The table lists the density, volume per atom and Fermi velocity of 16 elemental crystals, calculated with r2SCAN+rVV10 in VASP 6.6.1.

```
crystal        density (g/cm³)  volume per atom (Å³)  mean Fermi velocity (×10⁵ m/s)
K (fcc)                   0.87                74.847                            8.58
K (bcc)                   0.87                74.438                            9.15
Te (Pmc2_1)               6.48                32.677                           11.79
Br (I4/mmm)               4.72                28.103                           13.04
Sb (fcc)                  7.54                26.826                           14.35
Mg (I4/mmm)               1.81                22.285                           10.62
Cd (hcp)                  8.69                21.480                           15.06
Ta (fcc)                 16.18                18.566                            5.90
Au (bcc)                 18.73                17.466                           14.70
Ti (bcc)                  4.66                17.060                            3.06
Ag (P6_3/mmc)            10.51                17.046                           14.17
Mo (fcc)                 10.07                15.823                            5.49
Pd (fcc)                 11.94                14.799                            2.97
Re (fcc)                 21.04                14.699                            7.65
Ir (P6_3/mmc)            22.39                14.255                            5.85
Zn (hcp)                  7.64                14.204                           15.26
```

The smallest volume per atom, 14.204 Å³, belongs to Zn, and the largest, 74.847 Å³, to K (fcc). Ordered by volume per atom, the crystals fall roughly into the reverse order of density. The trend does not hold for Au relative to Zn. The volume per atom is larger for Au (17.466 Å³) than for Zn (14.204 Å³), while the density is higher for Au (18.73 g/cm³) than for Zn (7.64 g/cm³). The mean atomic mass of Au is 196.97 u, against 65.38 u for Zn. This heavier average more than offsets the larger volume per atom of Au, so Au is the denser of the two, density being mean atomic mass over volume per atom. The volume per atom is 14.799 Å³ for Pd and 14.699 Å³ for Re, nearly equal, whereas the density is clearly different at 11.94 g/cm³ and 21.04 g/cm³ respectively.